This table holds calculated effective electron mass, mean nearest-neighbour distance and formation energy for 10 crystals of 5 elements. The method is r2SCAN, and the program is VASP 6.6.1.

```
crystal        structure  electron mass (mₑ)  mean nearest-neighbour distance (Å)  formation energy (eV/atom)
ZnCd3TeSe2S           Pm                 0.1                                2.532                       -0.72
Sn2Pb4Te4SeS          Cm                 0.2                                2.992                       -0.45
Cs2Y2Hg2Se3S3         Cm                 0.3                                2.776                       -1.48
Cs2CdPbBr5Cl        Pmmm                 0.4                                3.001                       -1.60
CsKSnH6O6             R3                 0.4                                1.297                       -1.44
BaCaZrTiO6         F-43m                 0.6                                2.154                       -3.48
BaSrHfTiO6          Pmmm                 0.7                                2.164                       -3.59
MgCdWGeO6             R3                 1.2                                1.948                       -2.00
LuTaSiGeO8         I-4m2                 1.8                                1.765                       -2.92
ZrHfSiGeO8         I-4m2                 2.1                                1.757                       -3.17
```

The largest effective electron mass belongs to ZrHfSiGeO8 (2.1 mₑ), the smallest to ZnCd3TeSe2S (0.1 mₑ). The effective electron mass is mostly smaller where the formation energy is higher.

Against this tendency, the formation energy of MgCdWGeO6 exceeds that of BaCaZrTiO6 (-2.00 eV/atom against -3.48 eV/atom), while its effective electron mass is larger: 1.2 mₑ against 0.6 mₑ. The 3 entries that contain germanium average 1.7 mₑ in effective electron mass, against 0.4 mₑ for all other entries.